### Point defects in crystals that contain silicon and their density of states near the Fermi level and defect formation energy

The density of states near the Fermi level and defect formation energy of 12 point defects in crystals that contain silicon were calculated with r2SCAN in GPAW 26.7.0, and the results are collected in the following table.

| crystal | crystal structure | defect | DOS within 0.4 eV of the Fermi level (states/eV per atom) | defect formation energy (eV) |
|---|---|---|---|---|
| Si4GeC3 | Pmm2 | Ge vacancy, cell of 31 atoms | 0.06 | -0.29 |
| W3Si5Ge | Fmm2 | W vacancy (next to 3 Ge and 7 Si), cell of 26 atoms | 0.15 | 2.82 |
| Si3Ge3SnC | Pmm2 | C vacancy, cell of 31 atoms | 0.21 | 0.60 |
| Ta2W2Si5Ge3 | Pm | Ge-on-Si antisite (site 4 of 5), cell of 24 atoms | 0.24 | 0.46 |
| TiTaSi4 | F222 | Ti vacancy, cell of 35 atoms | 0.29 | 3.98 |
| ZrHf2TiSi8 | C222 | Zr-on-Hf antisite, cell of 24 atoms | 0.32 | -0.12 |
| NbW2Si5Ge | Cm | Si vacancy (site 5 of 5), cell of 26 atoms | 0.33 | 2.91 |
| W3MoSi7Ge | Pm | Si vacancy (site 6 of 7), cell of 23 atoms | 0.36 | 2.88 |
| WSiC2 | R3m | C vacancy (4-fold site), cell of 27 atoms | 0.37 | 0.30 |
| Nb2Mo2Si5Ge3 | Amm2 | Si vacancy (next to 1 Ge, 3 Mo, 2 Nb and 4 Si), cell of 35 atoms | 0.38 | 2.98 |
| TiSi | Cmmm | H interstitial, cell of 33 atoms | 0.53 | 0.74 |
| Zr3Ti2Si3 | P6_3/mcm | B interstitial, cell of 33 atoms | 0.56 | -0.70 |

The density of states near the Fermi level shows no systematic dependence on the defect formation energy for these crystals. Only neutral defects are treated, and their energies assume that atoms are exchanged with the pure elements.